## Crystals that contain oxygen: volume per atom and net spin moment per atom

For 9 crystals that contain oxygen we list here the volume per atom and net spin moment per atom, which were obtained from calculations with PBE+U, carried out in VASP 6.6.1. The mean atomic mass in the table is not a result of the calculations but follows directly from the chemical formula.

| crystal | volume per atom (Å³) | net moment per atom (μB) | mean atomic mass (u) |
|---|---|---|---|
| Cr2InFe3O9 (P6_3/mcm) | 11.32 | 0.067 | 35.4 |
| MgCr4CoO8 (F-43m) | 10.87 | 0.643 | 29.9 |
| Ca4Cr3O10 (I4/mmm) | 11.57 | 0.353 | 28.0 |
| Sr3Ti2CrO9 (Cmmm) | 12.10 | 0.140 | 37.0 |
| Cr9Ag2O19 (C2/m) | 11.59 | 0.600 | 32.9 |
| Cs2KMn2O4 (Cmcm) | 22.19 | 0.778 | 53.2 |
| Cr2AgO4 (spinel) | 11.87 | 0.714 | 39.4 |
| TiCrTl4O6 (C2/c) | 16.09 | 0.251 | 84.4 |
| Rb2KFeO3 (C2/m) | 20.55 | 0.000 | 44.8 |

Comparing the volume per atom with the mean atomic mass, one finds that the two mostly rise together, a larger volume per atom going with a higher mean atomic mass in most of the table. Compare Ca4Cr3O10 and Cr2InFe3O9. Although the volume per atom of Ca4Cr3O10 is larger (11.57 Å³ against 11.32 Å³), its mean atomic mass (28.0 u) is lower than the 35.4 u of Cr2InFe3O9. The largest volume per atom in the table belongs to Cs2KMn2O4 and the smallest to MgCr4CoO8, the two values being 22.19 Å³ and 10.87 Å³.